For this report, the Poisson's ratio and volume per atom of 6 crystals of space group P6/mmm were calculated with HSE06 using the unnamed code, and the results are collected in the following table.

\begin{tabular}{lrr}
\hline
crystal & Poisson's ratio & volume per atom (Å³) \\
\hline
IrSn & 0.2871 & 19.6 \\
TiCu2 & 0.3074 & 13.2 \\
CoSn & 0.2549 & 16.3 \\
CdRe3Ge2 & 0.3039 & 17.8 \\
Cu2Mo & 0.3087 & 12.9 \\
TaCu2 & 0.2906 & 13.7 \\
\hline
\end{tabular}

The two ends of the range of Poisson's ratio are Cu2Mo, with the highest Poisson's ratio of 0.3087, and CoSn, with the lowest Poisson's ratio of 0.2549. There is a tendency in the table for a higher Poisson's ratio to go together with a smaller volume per atom, even if not every crystal fits it. One exception can be seen when comparing IrSn with CoSn. Although IrSn has the higher Poisson's ratio (0.2871 against 0.2549), its volume per atom of 19.6 Å³ is larger than that of CoSn, which is 16.3 Å³. Among the 3 crystals that contain copper, the Poisson's ratio averages 0.3022, whereas the other crystals average 0.2820.